Calculated electron affinity, band gap and ionisation energy of films with (0001) faces

Calculations with PBE, carried out in VASP, gave the electron affinity, band gap and ionisation energy of 6 films with (0001) faces shown in the table. Structural relaxation had been carried out beforehand with r2SCAN, and those structures were used without change.

\begin{tabular}{lrrrrr}
\hline
crystal & crystal structure & film & electron affinity (eV) & band gap (eV) & ionisation energy (eV) \\
\hline
Si2Ge2Br(0001) & – & 13 Å, H-capped, Br at the surface & 4.90 & 0.457 & 5.354 \\
SiO2(0001) & P3\_221 & 5.5 Å & 4.62 & 3.608 & 8.229 \\
Si2Ge2H(0001) & – & 13 Å, H-capped, H at the surface & 3.64 & 0.712 & 4.347 \\
Si2Ge2Cl(0001) & – & 13 Å, H-capped, Cl at the surface & 5.35 & 0.517 & 5.864 \\
Si2Ge2F(0001) & – & 13 Å, H-capped, F at the surface & 6.63 & 0.538 & 7.171 \\
Sc2O3(0001) & P-3m1 & 5.6 Å & 3.12 & 3.919 & 7.038 \\
\hline
\end{tabular}

On the whole, the band gap and the electron affinity moved in opposite directions: crystals whose band gap was larger mostly had a smaller electron affinity. Compared with Si2Ge2Br(0001), Si2Ge2F(0001) had a larger band gap (0.538 eV against 0.457 eV) but a larger electron affinity (6.63 eV against 4.90 eV), contrary to the trend. Among these crystals, the electron affinity reached its maximum of 6.63 eV for Si2Ge2F(0001) and its minimum of 3.12 eV for Sc2O3(0001).